For 9 crystals that contain bismuth we ran GLLB-SC calculations in GPAW. The table shows the resulting minimum direct gaps. Structure relaxation was done beforehand, using PBE. The mean atomic mass in the table is not a calculated result. It follows directly from the formula.

```
crystal     structure  minimum direct gap (eV)  mean atomic mass (u)
KLi6BiO6         R-3m                      3.4                    28
ScAlBi2O6      P4/mmm                      3.0                    59
AuSn2BiO6        Pmm2                      2.2                    74
BiSbTe3            Cc                      0.9                   143
Bi2O3           P-3m1                      3.0                    93
GaIn2BiSe6         R3                      1.6                    98
BiF3            Fm-3m                      7.8                    66
KBiO2            R-3m                      3.3                    70
Ti3Bi4O12        C2/m                      4.2                    62
```

The minimum direct gap ranges from 0.9 eV for BiSbTe3 up to 7.8 eV for BiF3. If you compare pairs of crystals, the one with the higher mean atomic mass mostly has the smaller minimum direct gap. Not every pair follows this. For BiF3 the mean atomic mass is 66 u and the minimum direct gap is 7.8 eV. For KLi6BiO6 they are 28 u and 3.4 eV. So the higher mean atomic mass here comes with the larger minimum direct gap.